Comparing formation energy, mean nearest-neighbour distance and density across crystals of four elements

For this part of the report we calculated the formation energy, mean nearest-neighbour distance and density of 8 crystals of four elements using PBEsol in VASP 6.6.1, and the results are collected in the table.

| crystal | structure | formation energy (eV/atom) | mean nearest-neighbour distance (Å) | density (g/cm³) |
|---|---|---|---|---|
| RbNaMg2F6 | P4/mmm | -3.25 | 2.1371 | 3.577 |
| AlGa3In4P8 | P3m1 | -0.29 | 2.4117 | 4.319 |
| BaAl9FeNi | P-6m2 | -0.39 | 2.5120 | 3.865 |
| MgHg4SeS4 | R3m | -0.41 | 2.5308 | 6.712 |
| Zn4Cd4Te5Se3 | Pm | -0.45 | 2.5724 | 5.741 |
| Zn2GaNiSb2 | P-4m2 | -0.03 | 2.5841 | 7.167 |
| Ti2SnPbSe6 | P4/mmm | -0.54 | 2.6598 | 6.233 |
| HgSnPb2S4 | P2/m | -0.38 | 2.8368 | 7.530 |

Of all the crystals in the table, HgSnPb2S4 has the largest mean nearest-neighbour distance (2.8368 Å) and RbNaMg2F6 the smallest (2.1371 Å). Crystals with a higher density mostly also have a larger mean nearest-neighbour distance. AlGa3In4P8 and BaAl9FeNi depart from this pattern. The density is higher for AlGa3In4P8 (4.319 g/cm³) than for BaAl9FeNi (3.865 g/cm³), yet the mean nearest-neighbour distance of AlGa3In4P8, at 2.4117 Å, is smaller than the 2.5120 Å found for BaAl9FeNi.